**Crystals of space group P-3m1 and their effective hole mass, density and volume per atom**

We ran PBE calculations in VASP for 12 crystals of space group P-3m1. The table shows the resulting effective hole mass, density and volume per atom. The column with mean atomic mass is not a result of the calculations. It follows directly from the formula.

\begin{tabular}{lrrrr}
\hline
crystal & mean atomic mass (u) & hole mass (mₑ) & density (g/cm³) & volume per atom (Å³) \\
\hline
CdSnPb4Te6 & 152 & 0.184 & 7.47 & 33.80 \\
SrMg2Sb2 & 76 & 0.224 & 4.09 & 30.81 \\
MgPb2Se2S & 105 & 0.193 & 6.70 & 25.98 \\
Ge3Te2S & 84 & 0.033 & 5.68 & 24.63 \\
Sc2GaInS6 & 47 & 0.171 & 3.39 & 22.87 \\
Y3C2I & 70 & 0.349 & 5.50 & 21.02 \\
La2SO2 & 68 & 1.656 & 5.70 & 19.91 \\
Lu2Ge2O5 & 64 & 1.674 & 6.89 & 15.21 \\
Zr2HfGe3O9 & 48 & 1.842 & 5.48 & 14.59 \\
LaLuO3 & 72 & 3.785 & 8.24 & 14.59 \\
ScAl3O6 & 22 & 0.814 & 3.69 & 9.97 \\
BaCaRe2H18 & 26 & 0.662 & 4.56 & 9.41 \\
\hline
\end{tabular}

LaLuO3 has the largest effective hole mass in the table, with 3.785 mₑ. Ge3Te2S has the smallest effective hole mass, with 0.033 mₑ. Compare the volume per atom and effective hole mass columns. Mostly, where the volume per atom is larger, the effective hole mass is smaller.

Not all crystals follow it. SrMg2Sb2 has a larger volume per atom than Sc2GaInS6, 30.81 Å³ versus 22.87 Å³. Its effective hole mass, however, is larger: 0.224 mₑ versus 0.171 mₑ. There is a further exception. Lu2Ge2O5 has a larger volume per atom than BaCaRe2H18, 15.21 Å³ against 9.41 Å³. Its effective hole mass, however, is larger. The values are 1.674 mₑ for Lu2Ge2O5 and 0.662 mₑ for BaCaRe2H18. Group the crystals by whether they contain oxygen. The 5 that do have a mean effective hole mass of 1.954 mₑ. Those that do not have a mean of 0.259 mₑ. Compared with measurements, PBE usually overestimates volumes slightly. Densities are therefore slightly underestimated.